Here we give the minimum direct gap, mean nearest-neighbour distance and formation energy for 14 crystals that contain cadmium. These are calculated values, obtained with WC in SIESTA.

```
crystal     structure  minimum direct gap (eV)  mean nearest-neighbour distance (Å)  formation energy (eV/atom)
ZnCd5Te6         P31m                      0.9                                 2.73                       -0.25
K4CdP2           R-3m                      1.0                                 2.90                       -0.40
ZnCdTeSe          R3m                      0.7                                 2.55                       -0.43
MgZnCdTe3        P3m1                      1.1                                 2.73                       -0.46
CdPbS2           P3m1                      1.8                                 2.60                       -0.51
Cd2SeS           P3m1                      0.7                                 2.57                       -0.60
InCdS2Cl         P2/m                      0.8                                 2.57                       -0.63
CdZnS2            R3m                      1.4                                 2.39                       -0.71
Ga2CdS4           I-4                      2.2                                 2.34                       -0.72
Mg3Cd3Se5S       P3m1                      1.3                                 2.56                       -0.92
Mg5Cd3S8         P222                      2.4                                 2.47                       -1.21
BeCd3O4         I-42m                      0.4                                 1.87                       -1.44
ZnCdSnO4         Imma                      0.3                                 2.06                       -1.44
Ta2Cd2O7        Fd-3m                      2.5                                 2.04                       -2.39
```

The largest mean nearest-neighbour distance in the table, 2.90 Å, is found for K4CdP2. At the other end, BeCd3O4 has the smallest mean nearest-neighbour distance, 1.87 Å. Where the formation energy is higher, the mean nearest-neighbour distance is usually larger too. The trend has exceptions. ZnCdTeSe has a higher formation energy than Cd2SeS (-0.43 eV/atom against -0.60 eV/atom), yet its mean nearest-neighbour distance, 2.55 Å, is smaller than that of Cd2SeS, 2.57 Å. Likewise, CdZnS2 has a higher formation energy than Mg3Cd3Se5S (-0.71 eV/atom and -0.92 eV/atom), and yet the mean nearest-neighbour distance is smaller for CdZnS2, with 2.39 Å as opposed to 2.56 Å for Mg3Cd3Se5S.